This table brings together the density, Fermi velocity and volume per atom of 11 crystals that contain lutetium. The numbers come from calculations with PBEsol in GPAW 26.7.0. The column with the mean atomic mass needs no calculation, since it follows from the chemical formula.

| crystal | mean atomic mass (u) | density (g/cm³) | mean Fermi velocity (×10⁵ m/s) | volume per atom (Å³) |
|---|---|---|---|---|
| BaLu2Hf (P-6m2) | 166.44 | 9.37 | 2.9 | 29.481 |
| Lu2MgIn (Heusler) | 122.27 | 8.52 | 3.7 | 23.833 |
| LuTaZnPt (P4mm) | 154.09 | 14.38 | 3.8 | 17.796 |
| LuTe (WC type) | 151.28 | 9.46 | 3.9 | 26.553 |
| LuI2 (fluorite) | 142.92 | 7.23 | 4.5 | 32.845 |
| LuPd2Sn (Heusler) | 126.63 | 11.59 | 5.7 | 18.136 |
| LuZnSn (half-Heusler) | 119.69 | 9.01 | 6.5 | 22.058 |
| LuCd2Pt (P4/mmm) | 148.72 | 12.56 | 6.5 | 19.666 |
| LuIn2Pt (P4/mmm) | 149.92 | 12.29 | 7.0 | 20.252 |
| LuBi (rock salt) | 191.97 | 11.07 | 7.6 | 28.806 |
| LuInAg2 (Heusler) | 126.38 | 10.70 | 7.8 | 19.622 |

The volume per atom spans from 17.796 Å³ for LuTaZnPt up to 32.845 Å³ for LuI2. There is a general tendency for a higher density to come with a smaller volume per atom, with some exceptions. Not every crystal fits, though. LuBi has a density of 11.07 g/cm³ against 9.01 g/cm³ for LuZnSn, but its volume per atom, at 28.806 Å³, is larger than the 22.058 Å³ of LuZnSn. LuBi is the denser of the two even though it has the larger volume per atom. The reason is that its atoms are heavier on average, at 191.97 u against 119.69 u for LuZnSn. The mean volume per atom is 19.238 Å³ among the 3 crystals that contain platinum and 25.167 Å³ among the rest.